Here are 11 crystals that contain aluminium. The maximum zone-centre phonon frequency without LO shift and transverse speed of sound in each row come from SevenNet-l3i5+D3(BJ) calculations run in SevenNet.

```
crystal,structure,"max. phonon at Γ, no LO shift (cm⁻¹)",transverse speed of sound (km/s)
Y3AlO6,R3,636.9,3.59
Sc2AlGaS6,Cm,404.7,3.01
Al2GaBi3,Imm2,238.6,1.20
AlGaCu2O4,P2/m,744.4,3.31
AlNO4,P3_221,1092.2,3.63
AlInCu2O4,C2/m,717.8,3.00
KZr2AlO6,Pmmm,894.7,3.06
Al4GeO8,C2/m,874.1,4.92
Al4SbAs3,Cm,350.9,2.62
Al4SbAs2P,Amm2,383.3,2.78
AlGaIn2O6,Cm,758.3,2.91
```

The maximum zone-centre phonon frequency without LO shift ranges from 238.6 cm⁻¹ for Al2GaBi3 up to 1092.2 cm⁻¹ for AlNO4. Crystals with a higher transverse speed of sound mostly have a higher maximum zone-centre phonon frequency without LO shift too.

Compare Y3AlO6 and AlGaIn2O6. The transverse speed of sound of Y3AlO6 is higher, 3.59 km/s against 2.91 km/s, but its maximum zone-centre phonon frequency without LO shift is lower: 636.9 cm⁻¹ against 758.3 cm⁻¹. The transverse speed of sound of Y3AlO6 is 3.59 km/s, that of AlNO4 3.63 km/s, close to each other. Yet the maximum zone-centre phonon frequency without LO shift is 636.9 cm⁻¹ for Y3AlO6 and 1092.2 cm⁻¹ for AlNO4.